For 10 crystals of space group I4/mmm, the maximum zone-centre phonon frequency without LO shift, density, mean nearest-neighbour distance and minimum optical phonon frequency were calculated with PET-OMAD-S in UPET 0.3.1. The values are given below.

```
crystal,"max. phonon at Γ, no LO shift (cm⁻¹)",density (g/cm³),mean nearest-neighbour distance (Å),min. optical phonon at Γ (cm⁻¹)
LaScPb,191.95,7.41,3.17,46.56
Zr2Cd,167.11,7.67,3.03,97.89
InAu2,152.46,15.07,2.81,79.21
TaW2,197.10,18.64,2.74,153.82
Ba2ZrS4,367.02,4.33,2.66,48.44
ZnRe2,230.60,17.23,2.61,180.25
V2Ga,265.16,7.03,2.55,206.00
TaNb2P3,403.78,7.94,2.46,-38.58
Ta3W2C5,704.73,15.09,2.18,-33.12
MgPb2H6,1187.88,7.06,2.09,-402.78
```

The maximum zone-centre phonon frequency without LO shift and the mean nearest-neighbour distance tend to move in opposite directions. Against the tendency, the mean nearest-neighbour distance of LaScPb is larger than that of InAu2 (3.17 Å against 2.81 Å), although LaScPb has the higher maximum zone-centre phonon frequency without LO shift (191.95 cm⁻¹ against 152.46 cm⁻¹). LaScPb has the largest mean nearest-neighbour distance (3.17 Å) and MgPb2H6 the smallest mean nearest-neighbour distance (2.09 Å). Where a phonon frequency is given as negative in the table, an imaginary frequency is meant, and the structure cannot be taken as stable in this form.